Below are Poisson's ratio, longitudinal speed of sound and maximum zone-centre phonon frequency without LO shift of 8 crystals of space group Cmmm. All values were calculated in MACE 0.3.16 with MACE-MPA-0.

| crystal | Poisson's ratio | longitudinal speed of sound (km/s) | max. phonon at Γ, no LO shift (cm⁻¹) |
|---|---|---|---|
| AgMo | 0.385 | 4.88 | 172.7 |
| Fe2Co3Pt | 0.386 | 5.03 | 242.8 |
| HfGeO4 | 0.273 | 6.55 | 762.7 |
| ZrNbNi4Si4 | 0.298 | 6.56 | 477.0 |
| Hf3TiC4 | 0.204 | 6.98 | 729.2 |
| YNbO4 | 0.313 | 7.14 | 742.1 |
| TiWSi4 | 0.220 | 7.57 | 397.7 |
| NbWSi4 | 0.229 | 7.76 | 401.7 |

A higher Poisson's ratio tends to go with a lower longitudinal speed of sound, with some exceptions. The trend does not hold for YNbO4 and HfGeO4. YNbO4 has the higher Poisson's ratio, 0.313 against 0.273, but its longitudinal speed of sound is higher, 7.14 km/s against 6.55 km/s. The 3 crystals that contain silicon have a mean longitudinal speed of sound of 7.30 km/s, the others one of 6.12 km/s.